## Crystals that contain cadmium: calculated formation energy, effective electron mass and mean nearest-neighbour distance

The following table summarises calculated formation energy, effective electron mass and mean nearest-neighbour distance for 19 crystals that contain cadmium, obtained with r2SCAN in VASP.

| crystal | structure | formation energy (eV/atom) | electron mass (mₑ) | mean nearest-neighbour distance (Å) |
|---|---|---|---|---|
| ZnCdHgSe3 | P3m1 | -0.582 | 0.047 | 2.559 |
| Mg2Cd3Hg3Te8 | P222 | -0.540 | 0.082 | 2.814 |
| In4CdP4S | R3m | -0.448 | 0.084 | 2.533 |
| Cd3TeSeS | Cm | -0.683 | 0.109 | 2.631 |
| ZnCd2HgS4 | Cm | -0.679 | 0.132 | 2.431 |
| MgZn3CdSe5 | Imm2 | -0.938 | 0.139 | 2.493 |
| MgCdTe2 | R3m | -0.809 | 0.140 | 2.808 |
| Cd2SnPb2Se5 | R3m | -0.605 | 0.175 | 2.955 |
| CdSnO3 | C2/m | -1.567 | 0.203 | 2.070 |
| ZnGa2In2CdO8 | Pm | -1.825 | 0.207 | 2.009 |
| BeCdSeS | Pmm2 | -0.834 | 0.211 | 2.292 |
| Mg2CdSe2S | Imm2 | -1.268 | 0.213 | 2.504 |
| GaInCdS4 | Ama2 | -0.795 | 0.230 | 2.333 |
| Mg3Be3Cd2S8 | Cmm2 | -1.204 | 0.278 | 2.289 |
| Zn2Cd2SnTe5 | Cc | -0.420 | 0.289 | 2.721 |
| ZnAl3GaCdO8 | R3m | -2.602 | 0.322 | 1.941 |
| CdAl2O4 | spinel | -2.736 | 0.330 | 1.965 |
| CdSnTeSe | Ima2 | -0.342 | 0.344 | 2.832 |
| MgCdMo2O8 | P2 | -2.229 | 1.768 | 1.873 |

The formation energy and the mean nearest-neighbour distance broadly rise together. Where the formation energy is higher, the mean nearest-neighbour distance is usually larger too. A counterexample is provided by In4CdP4S, whose formation energy of -0.448 eV/atom is higher than the -0.809 eV/atom of MgCdTe2, while its mean nearest-neighbour distance of 2.533 Å is smaller than that of MgCdTe2, which is 2.808 Å. At -0.342 eV/atom, the formation energy of CdSnTeSe is highest among these crystals, and at -2.736 eV/atom, that of CdAl2O4 is lowest.